### Calculated net spin moments per atom of crystals of three elements

We calculated the net spin moments per atom of 10 crystals of three elements. The method was PBEsol. The calculations ran in SIESTA. The atomic positions and cells had already been relaxed with PBE. The mean atomic mass comes from the formula alone. No calculation was needed for it.

| crystal | net moment per atom (μB) | mean atomic mass (u) |
|---|---|---|
| Fe3HgC (Pm-3m) | 1.3 | 76 |
| MnFeNi2 (I4/mmm) | 1.8 | 57 |
| MnHgSe2 (R3m) | 1.2 | 103 |
| CaZrNi10 (P6/mmm) | 0.2 | 60 |
| TaVSe5 (I4mm) | 0.1 | 90 |
| HfCoNi (Imma) | 0.1 | 99 |
| SrRuO3 (Pnma) | 0.4 | 47 |
| Mn3Cu3Sn2 (P-6m2) | 1.0 | 74 |
| FeMoB2 (I4_1md) | 0.4 | 43 |
| CrNiTe2 (Imm2) | 0.8 | 91 |

There is no clear link between the mean atomic mass and the net spin moment per atom in this set.